The 6 single layers in the table are listed with their electron affinity, minimum direct gap, ionisation energy and effective electron mass. These were obtained from calculations with MS2 in GPAW 26.7.0. The crystal structures had been relaxed with r2SCAN beforehand.

```
crystal	electron affinity (eV)	minimum direct gap (eV)	ionisation energy (eV)	electron mass (mₑ)
MgI2	2.504	4.648	6.74	0.398
CdI2	3.761	3.016	6.59	0.491
ZnI2	4.013	2.599	6.32	0.393
CaH2O2	0.945	4.188	5.13	0.762
CdH2O2	1.980	2.575	4.55	0.439
ZnH2O2	1.353	2.582	3.93	0.539
```

A higher ionisation energy generally goes with a larger minimum direct gap. CdI2 and CaH2O2 run against this tendency. CdI2 has the higher ionisation energy, 6.59 eV against 5.13 eV, but its minimum direct gap, 3.016 eV, is smaller than the 4.188 eV of CaH2O2. The largest minimum direct gap belongs to MgI2 (4.648 eV), the smallest minimum direct gap to CdH2O2 (2.575 eV).